The following table holds calculated defect formation energy and outward shift of the neighbours for 17 sodium vacancies. The calculations used SevenNet-0 and were run in SevenNet.

| crystal | crystal structure | defect | defect formation energy (eV) | mean outward shift of neighbours (Å) |
|---|---|---|---|---|
| Na2LiF3 | P-3m1 | Na vacancy, cell of 23 atoms | 5.3 | 0.133 |
| Na2NbBiO6 | R3 | Na vacancy (site 1 of 2), cell of 29 atoms | 3.9 | 0.089 |
| NaPt2 | cubic Laves | Na vacancy, cell of 23 atoms | 1.1 | -0.030 |
| NaCd3 | Fm-3m | Na vacancy, cell of 31 atoms | -0.2 | -0.379 |
| CsNaH2O2 | Pm | Na vacancy, cell of 47 atoms | 2.2 | 1.248 |
| Na3InP2O8 | C2/m | Na vacancy (6-fold site), cell of 41 atoms | 4.0 | 0.101 |
| Na5ReO6 | C2/m | Na vacancy (site 1 of 3), cell of 35 atoms | 2.6 | 0.069 |
| Na6CuAuO4 | Cmmm | Na vacancy (site 2 of 4), cell of 47 atoms | 2.1 | 0.156 |
| NaCrSeS | R3m | Na vacancy, cell of 27 atoms | 1.7 | 0.005 |
| KNaSb2O6 | R3 | Na vacancy, cell of 39 atoms | 3.2 | 0.053 |
| NaS2 | I-42d | Na vacancy (4-fold site), cell of 23 atoms | 2.0 | 0.113 |
| NaFeAs | P4/nmm | Na vacancy, cell of 23 atoms | 0.8 | 0.004 |
| NaAlSi | P4/nmm | Na vacancy, cell of 23 atoms | 0.8 | -0.047 |
| NaLaSeO | R3m | Na vacancy, cell of 27 atoms | 1.9 | 0.051 |
| Na6BrCl5 | Cmmm | Na vacancy (site 3 of 4), cell of 23 atoms | 3.5 | 0.095 |
| Na4LiF5 | R-3m | Na vacancy (site 1 of 2), cell of 29 atoms | 5.3 | 0.162 |
| Na4Li2MnCl8 | I4/mmm | Na vacancy, cell of 29 atoms | 2.9 | 0.014 |

As a tendency, the defect formation energy is higher in those crystals whose outward shift of the neighbours is larger. Compare the Na vacancy in CsNaH2O2 and the Na vacancy in Na2NbBiO6: the first has the larger outward shift of the neighbours, 1.248 Å against 0.089 Å, but its defect formation energy is lower, 2.2 eV against 3.9 eV. The outward shift of the neighbours ranges from -0.379 Å for the Na vacancy in NaCd3 to 1.248 Å for the Na vacancy in CsNaH2O2.

The defects carry no charge, and atoms removed or added are exchanged with the pure elements.